## Calculated band gap, ionisation energy and electron affinity for films with (11-20) faces that contain iodine

The table below lists the band gap, ionisation energy and electron affinity of 8 films with (11-20) faces that contain iodine, all calculated with HSE06@PBE in GPAW 26.7.0. Keep in mind that the geometries come from an earlier relaxation with PBEsol.

```
crystal          crystal structure    film  band gap (eV)  ionisation energy (eV)  electron affinity (eV)
KSr2AsI2(11-20)              P-6m2   9.0 Å            1.4                     3.5                    2.18
Cd2PI(11-20)                  P3m1  10.9 Å            1.7                     5.4                    3.69
BaSrPI(11-20)                  R3m   9.2 Å            2.0                     3.7                    1.74
Ca2IN(11-20)                  R-3m   3.8 Å            2.3                     4.0                    1.77
Zn2AsI(11-20)                 P3m1   6.2 Å            2.5                     5.8                    3.27
Mg2AsI(11-20)                  R3m   4.4 Å            2.6                     5.7                    3.10
Ag2IBr(11-20)                  R3m   8.9 Å            2.8                     6.7                    3.90
Zn2PI(11-20)                   R3m   8.1 Å            2.9                     6.0                    3.15
```

Of all the crystals listed, Ag2IBr(11-20) has the largest electron affinity, 3.90 eV, while BaSrPI(11-20) has the smallest, 1.74 eV. As a rule, electron affinity and ionisation energy move together in this table. A larger electron affinity tends to come with a higher ionisation energy, though not in every case. Compare Cd2PI(11-20) and Zn2PI(11-20). Cd2PI(11-20) has the larger electron affinity, 3.69 eV against 3.15 eV. But its ionisation energy, 5.4 eV, is lower than the 6.0 eV of Zn2PI(11-20).